# The density of states near the Fermi level and work function of films with (110) faces

Using the unnamed code at the r2SCAN+SOC level, we calculated the density of states near the Fermi level and work function of 16 films with (110) faces. The table summarizes the results. Before the calculations, each crystal structure was relaxed with PBEsol.

| crystal | crystal structure | film | DOS within 0.2 eV of the Fermi level (states/eV per atom) | work function (eV) |
|---|---|---|---|---|
| LaPbSe2(110) | – | 8 Å, Pb at the surface | 0.4 | 3.879 |
| Zr2CN(110) | P4/mmm | 13.8 Å | 0.2 | 2.875 |
| WSi2(110) | I4/mmm | 15.9 Å | 0.3 | 4.215 |
| LaYSe2(110) | – | 8 Å, Y at the surface | 0.5 | 2.867 |
| GaPt(110) | – | 10 Å, Ga at the surface | 0.3 | 4.791 |
| TiNbSi4(110) | F222 | 6.2 Å | 0.6 | 4.203 |
| TaWMo2(110) | Heusler | 6.7 Å | 0.9 | 4.732 |
| WMoSi4(110) | Imma | 5.9 Å | 0.4 | 4.926 |
| Al2RhOs(110) | Heusler | 4.2 Å | 0.9 | 4.822 |
| Ti2CuAg(110) | P4mm | 8.9 Å | 0.8 | 4.408 |
| Au(110) | fcc | 13.0 Å | 0.3 | 4.975 |
| W6Mo(110) | C2/m | 13.0 Å | 0.6 | 4.606 |
| TiAlRu2(110) | Heusler | 8.5 Å | 0.6 | 4.601 |
| LaAg2(110) | Imma | 8.0 Å | 0.8 | 3.261 |
| Al4CuW(110) | Cmme | 9.0 Å | 0.4 | 4.263 |
| Ta2RuW(110) | P4/mmm | 11.2 Å | 0.7 | 4.728 |

The largest work function belongs to Au(110) (4.975 eV), the smallest to LaYSe2(110) (2.867 eV). The work function and the density of states near the Fermi level show no clear relation in this table. Although Zr2CN(110) and LaYSe2(110) share almost the same work function (2.875 eV, 2.867 eV), their densities of states near the Fermi level differ clearly, at 0.2 states/eV per atom and 0.5 states/eV per atom. For the 3 crystals that contain lanthanum, the work function averages 3.336 eV, compared with 4.473 eV for the rest.